Using MACE 0.3.16 with MACE-MPA-0, the shear modulus and formation energy were calculated for 18 crystals that contain rhodium, and the results are collected in the table below.

```
crystal         structure  shear modulus (GPa)  formation energy (eV/atom)
Sr4RhSbO8            C2/m                57.44                      -2.317
CaMgRh4O8           F-43m                27.10                      -1.443
Hf3Rh3Si2Ge           P-6                83.02                      -1.002
RhIr3O8              P2/m                76.39                      -0.945
Al3NiRhRu            P4mm               103.97                      -0.824
Rh2P         antifluorite               101.16                      -0.798
Al10Ni3PtRh            Pm                56.66                      -0.515
RhIrSb2Se2           P2_1                68.91                      -0.505
AlCuRh2              Pmm2                72.36                      -0.415
NiRh2Te4               Cm                30.49                      -0.362
Ni2RhTe4             C2/m                31.05                      -0.296
Al7Rh                Pmmm                33.80                      -0.249
CdRh2Pb3             Fmm2                26.61                      -0.086
CoNi3Rh              Imm2               102.16                       0.033
NiRh2               P-3m1               120.56                       0.042
FeNi2Rh              P3m1                74.45                       0.063
RhPb                 R-3m                20.37                       0.136
Co3Cu2Ag2Rh            P1                46.55                       0.254
```

Of the crystals in the table, Co3Cu2Ag2Rh has the highest formation energy, at 0.254 eV/atom, and Sr4RhSbO8 has the lowest formation energy, at -2.317 eV/atom. The formation energy and the shear modulus do not seem to be related in any clear way for these crystals.